Listed are 7 crystals that contain tin and their Fermi velocities. The calculations used r2SCAN and were carried out in VASP 6.6.1. The structures were relaxed with a different method, PBE, before these calculations. The mean atomic mass is not a calculated result. It follows from the chemical formula.

\begin{tabular}{lrr}
\hline
crystal & mean atomic mass (u) & mean Fermi velocity (×10⁵ m/s) \\
\hline
CuAgAuSn (F-43m) & 121.77 & 11.215 \\
SnP (P6\_3/mmc) & 74.84 & 6.768 \\
SnPbBiP (R3m) & 141.47 & 7.408 \\
EuSnN2 (P3m1) & 74.67 & 1.489 \\
GeSn (R-3m) & 95.67 & 4.894 \\
TaSiSnC (Pmm2) & 84.94 & 3.678 \\
MoGeSnC (P3m1) & 74.83 & 4.460 \\
\hline
\end{tabular}

There is a broad trend in the table. A higher Fermi velocity tends to go with a higher mean atomic mass, though not in every case. Not every crystal fits. CuAgAuSn has the higher Fermi velocity (11.215 ×10⁵ m/s, against 7.408 ×10⁵ m/s for SnPbBiP) but the lower mean atomic mass (121.77 u, against 141.47 u). At one end of the Fermi velocity column stands CuAgAuSn with 11.215 ×10⁵ m/s. At the other end stands EuSnN2 with 1.489 ×10⁵ m/s.